The table lists the density of states near the Fermi level and maximum atomic spin moment of 10 crystals that contain selenium, all calculated with r2SCAN in the unnamed code. The crystal structures had been relaxed with PBE+D3(BJ) before these calculations.

<table>
<tr><th>crystal</th><th>DOS within 0.2 eV of the Fermi level (states/eV per atom)</th><th>max. spin moment of an atom (μB)</th></tr>
<tr><td>Re2TeSe2S (P3m1)</td><td>0.58</td><td>0.6</td></tr>
<tr><td>Re2TeSe3 (P3m1)</td><td>0.63</td><td>0.7</td></tr>
<tr><td>VWSeS3 (P3m1)</td><td>0.10</td><td>0.9</td></tr>
<tr><td>V2Se3S (P3m1)</td><td>0.20</td><td>1.0</td></tr>
<tr><td>V2TeSe2S (P3m1)</td><td>0.28</td><td>1.0</td></tr>
<tr><td>VWSe4 (P-6m2)</td><td>0.09</td><td>1.0</td></tr>
<tr><td>VSe2 (CdI2 type)</td><td>0.42</td><td>1.1</td></tr>
<tr><td>ScVTe2Se2 (P-6m2)</td><td>0.53</td><td>1.4</td></tr>
<tr><td>VSnSe4 (P3m1)</td><td>0.42</td><td>1.4</td></tr>
<tr><td>LaVTe2Se2 (P-6m2)</td><td>0.44</td><td>2.1</td></tr>
</table>

No clear relation between the maximum atomic spin moment and the density of states near the Fermi level was seen in this table. No crystal in the table had a maximum atomic spin moment above that of LaVTe2Se2, which was 2.1 μB, or below that of Re2TeSe2S, which was 0.6 μB.